Calculated density, formation energy and mean nearest-neighbour distance for crystals of three elements

Using Quantum ESPRESSO 7.5 with PBE, we obtained the density, formation energy and mean nearest-neighbour distance of 14 crystals of three elements, listed in the table below.

```
crystal,density (g/cm³),formation energy (eV/atom),mean nearest-neighbour distance (Å)
TaCrO4 (Cmmm),7.4,-2.446,1.99
MgOsO3 (R-3c),8.2,-1.471,1.98
BaSr3Pb4 (Cm),6.6,-0.562,3.35
Al7As4P3 (C2),3.1,-0.549,2.41
Ca2InGe (Fmmm),4.3,-0.514,3.08
SrFe2As2 (I4/mmm),6.3,-0.503,2.51
Pt4Si3Ge (R3m),12.6,-0.474,2.51
Al3Cu3Pt2 (P-6m2),9.1,-0.456,2.49
GaIn2As3 (Cm),5.2,-0.259,2.57
RbKH2 (P4/mmm),2.1,-0.182,2.94
La2CoNi (R3m),6.3,-0.179,2.67
PtIrMo6 (Pm-3),12.8,-0.096,2.56
Nb2WMo (Cmm2),11.4,-0.052,2.75
Si5Ge3C2 (I-4m2),3.8,0.309,2.16
```

In these data, the density does not follow the mean nearest-neighbour distance in any clear way. Of all entries, PtIrMo6 has the highest density, 12.8 g/cm³, and RbKH2 the lowest, 2.1 g/cm³. A similar mean nearest-neighbour distance does not guarantee a similar density. SrFe2As2 and PtIrMo6 have mean nearest-neighbour distances of 2.51 Å and 2.56 Å but densities of 6.3 g/cm³ and 12.8 g/cm³.